PBE+SOC calculations performed in the unnamed code provide the density and volume per atom of the 7 crystals that contain niobium collected here. No calculation is needed for the mean atomic mass, which follows from the composition given by the formula.

| crystal | density (g/cm³) | mean atomic mass (u) | volume per atom (Å³) |
|---|---|---|---|
| LiNbO2 (P6_3/mmc) | 5.630 | 33.0 | 9.72 |
| NbC (rock salt) | 7.726 | 52.5 | 11.28 |
| NbN (rock salt) | 8.215 | 53.5 | 10.80 |
| TaNb (Cmmm) | 12.479 | 136.9 | 18.22 |
| NbW (P4/mmm) | 13.507 | 138.4 | 17.01 |
| NbW (CsCl type) | 13.516 | 138.4 | 17.00 |
| NbW (P4/nmm) | 13.516 | 138.4 | 17.00 |

Density and mean atomic mass are positively correlated in this set: crystals whose density is higher mostly have a higher mean atomic mass. For the crystals that contain tungsten, 3 in number, the density averages 13.513 g/cm³. The others average 8.512 g/cm³.